Calculation setup: PBE, code VASP. The table gives shear modulus, minimum optical phonon frequency and density for 10 crystals of two elements.

<table>
<tr><th>crystal</th><th>structure</th><th>shear modulus (GPa)</th><th>min. optical phonon at Γ (cm⁻¹)</th><th>density (g/cm³)</th></tr>
<tr><td>HgSb4</td><td>P2_1/c</td><td>8.7</td><td>18</td><td>6.6</td></tr>
<tr><td>RbC8</td><td>P6/mmm</td><td>66.7</td><td>50</td><td>2.4</td></tr>
<tr><td>InP</td><td>wurtzite</td><td>31.1</td><td>54</td><td>4.6</td></tr>
<tr><td>Si3P4</td><td>P6_3</td><td>33.8</td><td>66</td><td>2.3</td></tr>
<tr><td>PtP2</td><td>C2/c</td><td>74.1</td><td>99</td><td>8.3</td></tr>
<tr><td>CoCu</td><td>WC type</td><td>64.7</td><td>115</td><td>8.8</td></tr>
<tr><td>HfO2</td><td>Pca2_1</td><td>109.5</td><td>117</td><td>10.4</td></tr>
<tr><td>GeO2</td><td>P4_2/mnm</td><td>122.2</td><td>151</td><td>5.9</td></tr>
<tr><td>NiCu</td><td>P4/mmm</td><td>62.2</td><td>187</td><td>8.9</td></tr>
<tr><td>TcO3</td><td>ReO3 type</td><td>116.1</td><td>264</td><td>4.6</td></tr>
</table>

Sorting by minimum optical phonon frequency roughly sorts by shear modulus as well, with a higher minimum optical phonon frequency usually meaning a higher shear modulus. NiCu goes against this: its minimum optical phonon frequency is higher than that of PtP2 (187 cm⁻¹ against 99 cm⁻¹), yet its shear modulus is lower (62.2 GPa against 74.1 GPa). Another case of this kind concerns Si3P4 and RbC8. Of the two, Si3P4 has the higher minimum optical phonon frequency, 66 cm⁻¹ as opposed to 50 cm⁻¹, whereas its shear modulus is lower: 33.8 GPa against 66.7 GPa for RbC8. For the 3 entries that contain oxygen, the average shear modulus comes to 115.9 GPa, and for the remainder to 48.8 GPa.